**Table of outward shift of the neighbours and defect formation energy for point defects in crystals that contain copper**

The following table holds calculated values. It gives the outward shift of the neighbours and defect formation energy for 10 point defects in crystals that contain copper. The calculations used PET-MAD-S 1.6+D3(BJ) in UPET.

```json
[
  {"crystal": "GaCuSeS", "crystal structure": "I2_12_12_1", "defect": "Se vacancy, cell of 31 atoms", "mean outward shift of neighbours (Å)": 0.0, "defect formation energy (eV)": 2.79},
  {"crystal": "InCu7O4", "crystal structure": "C2/m", "defect": "Cu vacancy (site 4 of 4), cell of 23 atoms", "mean outward shift of neighbours (Å)": 0.0, "defect formation energy (eV)": 0.27},
  {"crystal": "CuAgHgGeTe4", "crystal structure": "I-4", "defect": "Ge-on-Ag antisite, cell of 32 atoms", "mean outward shift of neighbours (Å)": 0.1, "defect formation energy (eV)": 1.13},
  {"crystal": "GaCuSe2", "crystal structure": "I-42d", "defect": "Cu vacancy, cell of 31 atoms", "mean outward shift of neighbours (Å)": -0.1, "defect formation energy (eV)": 0.18},
  {"crystal": "ScCu3Se3", "crystal structure": "R-3", "defect": "Sc vacancy, cell of 27 atoms", "mean outward shift of neighbours (Å)": 0.0, "defect formation energy (eV)": 4.44},
  {"crystal": "Cu2ZnSnS4", "crystal structure": "I-4", "defect": "Sn-on-Zn antisite, cell of 32 atoms", "mean outward shift of neighbours (Å)": 0.3, "defect formation energy (eV)": 2.44},
  {"crystal": "GaCuTe2", "crystal structure": "I-42d", "defect": "Cu vacancy, cell of 31 atoms", "mean outward shift of neighbours (Å)": -0.1, "defect formation energy (eV)": 0.16},
  {"crystal": "NaCuSe", "crystal structure": "P4/nmm", "defect": "Se vacancy, cell of 23 atoms", "mean outward shift of neighbours (Å)": -0.4, "defect formation energy (eV)": 3.26},
  {"crystal": "BaCu2Se2", "crystal structure": "I4/mmm", "defect": "Cu-on-Se antisite, cell of 25 atoms", "mean outward shift of neighbours (Å)": -0.2, "defect formation energy (eV)": 3.37},
  {"crystal": "AlInCu2Se4", "crystal structure": "I-4", "defect": "Cu vacancy (site 2 of 2), cell of 31 atoms", "mean outward shift of neighbours (Å)": -0.1, "defect formation energy (eV)": 0.16}
]
```

The largest outward shift of the neighbours belongs to the Sn-on-Zn antisite in Cu2ZnSnS4. The smallest outward shift of the neighbours belongs to the Se vacancy in NaCuSe. Knowing the outward shift of the neighbours of a crystal here says little about its defect formation energy. The 6 crystals that contain selenium have a mean outward shift of the neighbours of -0.1 Å. The remaining crystals have a mean of 0.1 Å.